**Table of volume per atom and bulk modulus for crystals that contain gallium**

We calculated the volume per atom and bulk modulus of 12 crystals that contain gallium with vdW-DF-cx in SIESTA 5.4.2. The results are collected in the table. The calculations leave open whether all of these crystals can be made. Some of them have only been proposed on paper.

| crystal | volume per atom (Å³) | bulk modulus (GPa) |
|---|---|---|
| GaS (R-3m) | 21.97 | 34 |
| NaGa2TlTe4 (I422) | 29.16 | 34 |
| GaIn3Sb2As2 (R3m) | 30.82 | 48 |
| GaSb (zinc blende) | 29.51 | 49 |
| GaInBi2 (R-3m) | 28.48 | 51 |
| GaAs (zinc blende) | 23.61 | 66 |
| Sc2GaInSe6 (R3) | 24.09 | 68 |
| GaS (NiAs type) | 18.45 | 71 |
| ScGa3 (Cu3Au type) | 17.05 | 81 |
| Sc2GaInS6 (R3) | 20.74 | 84 |
| VGa (P4/mmm) | 13.77 | 158 |
| GaN (wurtzite) | 11.67 | 185 |

As a tendency, the volume per atom is smaller for the crystals with a higher bulk modulus. GaInBi2 and GaS (R-3m) run against this tendency. The bulk modulus is 51 GPa for GaInBi2 and 34 GPa for GaS (R-3m), but the volume per atom of GaInBi2, 28.48 Å³, is larger than that of GaS (R-3m), 21.97 Å³.